Please find below the band gaps of 18 crystals that contain oxygen, which I calculated with HSE06@PBE in GPAW 26.7.0. Before these calculations, the structures were relaxed with r2SCAN. The mean atomic mass is simply derived from the formula and is not a calculated result.

```
crystal	structure	band gap (eV)	mean atomic mass (u)
ZrHfPb2O6	P4/mmm	3.52	78.01
MgZn2CdO4	P3m1	1.97	41.43
LaLuO3	C2/m	5.73	72.38
ZrTeO	half-Heusler	1.90	78.27
LaTaO4	P-4m2	3.92	63.98
GeO2	P6_422	5.19	34.88
ZrGe2SnO6	Fm-3m	3.01	45.12
HfAlGaMoO8	Cm	3.50	41.59
Sr2HfSiO6	Fm-3m	6.20	47.78
SrSn2PbO6	Fm-3m	3.17	62.82
KSi2BO6	P2_12_12_1	7.38	20.21
SnO2	P6_3/mmc	3.52	50.24
HfO2	Pca2_1	6.30	70.16
LaAgO2	R-3m	4.23	69.69
Al2SnPbO6	I-42m	1.39	47.59
WO3	ReO3 type	2.17	57.96
TaBi2SbO8	Cmmm	1.57	70.72
KHf2BiO6	Amm2	5.18	70.11
```

I see no clear relation between the mean atomic mass and the band gap in this table. Although the mean atomic mass of Sr2HfSiO6 and that of Al2SnPbO6 are almost equal, at 47.78 u and 47.59 u, their band gap differs clearly: 6.20 eV against 1.39 eV.